We calculated the density and mean nearest-neighbour distance of 7 crystals of space group Fm-3m with PBEsol, using the unnamed code. The results are listed below. Mean atomic masses need no calculation of the kind above. They are read off the chemical formula.

| crystal | density (g/cm³) | mean atomic mass (u) | mean nearest-neighbour distance (Å) |
|---|---|---|---|
| AlPt7 | 19.492 | 174.07 | 2.7577 |
| In3Au | 9.833 | 135.36 | 3.0966 |
| Cs2InAuBr6 | 5.403 | 105.70 | 2.9506 |
| Ni3Pd | 10.078 | 70.62 | 2.4726 |
| Y6Al2N | 4.672 | 66.82 | 2.5550 |
| MnFeNi6 | 8.961 | 57.87 | 2.4752 |
| ZrMnF6 | 3.122 | 32.52 | 2.0205 |

There is a tendency for the mean atomic mass to be higher when the mean nearest-neighbour distance is larger. The tendency does not hold for In3Au and AlPt7. Although In3Au has a larger mean nearest-neighbour distance (3.0966 Å against 2.7577 Å), its mean atomic mass of 135.36 u is lower than the 174.07 u of AlPt7. In3Au has the largest mean nearest-neighbour distance in the table, 3.0966 Å, and ZrMnF6 has the smallest mean nearest-neighbour distance, 2.0205 Å.